# Maximum atomic spin moment and band gap in a set of crystals that contain rubidium

We calculated the maximum atomic spin moment and band gap of 6 crystals that contain rubidium with r2SCAN, using VASP 6.6.1. The table shows the results. The mean atomic mass was not calculated with the method above. It follows from the chemical formula.

| crystal | mean atomic mass (u) | max. spin moment of an atom (μB) | band gap (eV) |
|---|---|---|---|
| RbV2BiO6 (I-42m) | 49 | 1.08 | 0.000 |
| RbV2O5 (Pmmn) | 33 | 0.59 | 0.538 |
| RbNiI3 (P6_3/mmc) | 105 | 1.41 | 1.067 |
| RbVCl3 (P6_3/mmc) | 49 | 2.65 | 1.413 |
| Rb2MnS2 (Ibam) | 58 | 4.35 | 2.064 |
| Rb2KCrF6 (Fm-3m) | 38 | 2.85 | 3.623 |

Rb2KCrF6 has the largest band gap in the table, 3.623 eV, and RbV2BiO6 has the smallest, 0.000 eV. The maximum atomic spin moment and the band gap tend to rise together: a larger maximum atomic spin moment usually goes with a larger band gap.

Compared with RbV2O5, RbV2BiO6 has a larger maximum atomic spin moment (1.08 μB against 0.59 μB) but a smaller band gap (0.000 eV against 0.538 eV), which runs against the trend. Taking the 3 crystals that contain vanadium separately, their mean band gap is 0.650 eV, compared with 2.251 eV for the remaining crystals.